# Ionisation energy, electron affinity and minimum direct gap for films that contain iodine

Calculated values of ionisation energy, electron affinity and minimum direct gap for 8 films that contain iodine follow. Method: PBE0@PBE. Program: GPAW 26.7.0. Structures: relaxed with PBE before these calculations.

```json
[
  {"crystal": "KIO4(001)", "crystal structure": "I4_1/a", "film": "13.0 Å", "ionisation energy (eV)": 9.53, "electron affinity (eV)": 4.24, "minimum direct gap (eV)": 5.296},
  {"crystal": "CsMgICl2(11-20)", "crystal structure": "–", "film": "7 Å, I at the surface", "ionisation energy (eV)": 7.07, "electron affinity (eV)": 1.92, "minimum direct gap (eV)": 5.150},
  {"crystal": "KI(110)", "crystal structure": "CsCl type", "film": "15.4 Å", "ionisation energy (eV)": 6.12, "electron affinity (eV)": 1.44, "minimum direct gap (eV)": 4.682},
  {"crystal": "SrI2(001)", "crystal structure": "Pnma", "film": "17.0 Å", "ionisation energy (eV)": 7.03, "electron affinity (eV)": 2.41, "minimum direct gap (eV)": 4.627},
  {"crystal": "TlI(110)", "crystal structure": "rock salt", "film": "10.1 Å", "ionisation energy (eV)": 6.34, "electron affinity (eV)": 2.30, "minimum direct gap (eV)": 4.040},
  {"crystal": "Tl3ICl2(11-20)", "crystal structure": "P-6m2", "film": "6.9 Å", "ionisation energy (eV)": 6.37, "electron affinity (eV)": 2.41, "minimum direct gap (eV)": 3.955},
  {"crystal": "Cs2SnI6(111)", "crystal structure": "Fm-3m", "film": "7.0 Å", "ionisation energy (eV)": 6.86, "electron affinity (eV)": 4.67, "minimum direct gap (eV)": 2.200},
  {"crystal": "AgBiAsI(11-20)", "crystal structure": "P3m1", "film": "8.5 Å", "ionisation energy (eV)": 5.85, "electron affinity (eV)": 4.15, "minimum direct gap (eV)": 1.812}
]
```

Range of the minimum direct gap: from 1.812 eV for AgBiAsI(11-20) to 5.296 eV for KIO4(001). Where the minimum direct gap is larger, the ionisation energy is usually higher too. KI(110) runs against this: its minimum direct gap is larger than that of Cs2SnI6(111) (4.682 eV against 2.200 eV), yet its ionisation energy is lower (6.12 eV against 6.86 eV).